A survey of elastic constant C13 and Debye temperature in crystals of four elements

The following table gathers calculated values of the elastic constant C13 and Debye temperature for 11 crystals of four elements. All of them come from PET-OMAD-S calculations carried out in UPET.

```
crystal             C13 (GPa)  elastic Debye temperature (K)
Zr2Ti2CN3 (R3m)         159.3                            720
HfTaVC2 (R3m)           117.3                            477
HfTaNbC3 (I4mm)         105.4                            539
YSc2InN4 (R3m)           95.3                            624
Ga3InTl2P6 (P-4m2)       52.7                            280
Al4SbAsP2 (I-42m)        52.5                            386
AlGa2InAs4 (I-42m)       47.4                            290
SnPbSeS (R3m)            44.0                            211
Ga5As2P2N (R3m)          41.8                            352
SiGe4Sn8Pb3 (P3m1)       26.2                            179
BaSrAsI (R3m)            16.8                            172
```

In this set, no crystal exceeds Zr2Ti2CN3 in Debye temperature (720 K), and none falls below BaSrAsI (172 K). As a rule, crystals with a higher elastic constant C13 also tend to have a higher Debye temperature, though the tendency is not strict. A counterexample is provided by HfTaVC2 and YSc2InN4. With an elastic constant C13 of 117.3 GPa, HfTaVC2 lies above YSc2InN4 at 95.3 GPa, but its Debye temperature, at 477 K, is lower than the 624 K found for YSc2InN4.